# Computed elastic constant C13, Poisson's ratio and transverse speed of sound of selected crystals of three elements

The following entries cover 6 crystals of three elements. Their elastic constant C13, Poisson's ratio and transverse speed of sound are calculated values, obtained with PET-OMAD-S in UPET.

| crystal | structure | C13 (GPa) | Poisson's ratio | transverse speed of sound (km/s) |
|---|---|---|---|---|
| TaNbC2 | R3m | 166.71 | 0.37 | 2.7 |
| Pd2TeSe | P-6m2 | 98.40 | 0.44 | 1.2 |
| GeSn3C2 | I-4m2 | 70.54 | 0.29 | 2.7 |
| Pb2TeS | R-3m | 40.54 | 0.29 | 1.7 |
| CdSnSb2 | I-42d | 35.23 | 0.30 | 1.9 |
| AlGa3Sb4 | R3m | 24.63 | 0.26 | 2.3 |

A higher Poisson's ratio generally goes with a higher elastic constant C13 in this table, with some exceptions. The tendency does not hold for CdSnSb2 and GeSn3C2. With a Poisson's ratio of 0.30, CdSnSb2 exceeds GeSn3C2 (0.29), while its elastic constant C13 of 35.23 GPa is lower than the 70.54 GPa of GeSn3C2.